**Calculated lattice parameter a, density and band gap of crystals of space group I-42m that contain oxygen**

7 crystals of space group I-42m that contain oxygen listed. Their lattice parameter a, density and band gap were calculated with r2SCAN+SOC, run in the unnamed code. Not computed: mean atomic mass. It is fixed by the formula.

```json
[
  {"crystal": "K3VO4", "a (Å)": 5.596, "density (g/cm³)": 2.40, "band gap (eV)": 4.18, "mean atomic mass (u)": 29.0},
  {"crystal": "ZrHf3O8", "a (Å)": 5.066, "density (g/cm³)": 9.37, "band gap (eV)": 5.04, "mean atomic mass (u)": 62.9},
  {"crystal": "Hf3SnO8", "a (Å)": 5.064, "density (g/cm³)": 9.66, "band gap (eV)": 4.46, "mean atomic mass (u)": 65.2},
  {"crystal": "Hf3TiO8", "a (Å)": 5.010, "density (g/cm³)": 9.04, "band gap (eV)": 3.87, "mean atomic mass (u)": 59.3},
  {"crystal": "Na3VO4", "a (Å)": 4.987, "density (g/cm³)": 2.59, "band gap (eV)": 4.33, "mean atomic mass (u)": 23.0},
  {"crystal": "VAg3O4", "a (Å)": 4.971, "density (g/cm³)": 6.01, "band gap (eV)": 0.83, "mean atomic mass (u)": 54.8},
  {"crystal": "VCu3O4", "a (Å)": 4.534, "density (g/cm³)": 5.53, "band gap (eV)": 0.42, "mean atomic mass (u)": 38.2}
]
```

Crystals with a larger band gap mostly have a larger lattice parameter a too. Not without exceptions. Hf3SnO8 is an exception with respect to K3VO4. Its band gap is larger (4.46 eV against 4.18 eV), but its lattice parameter a is smaller (5.064 Å against 5.596 Å). For lattice parameter a, K3VO4 is at the top with 5.596 Å and VCu3O4 at the bottom with 4.534 Å.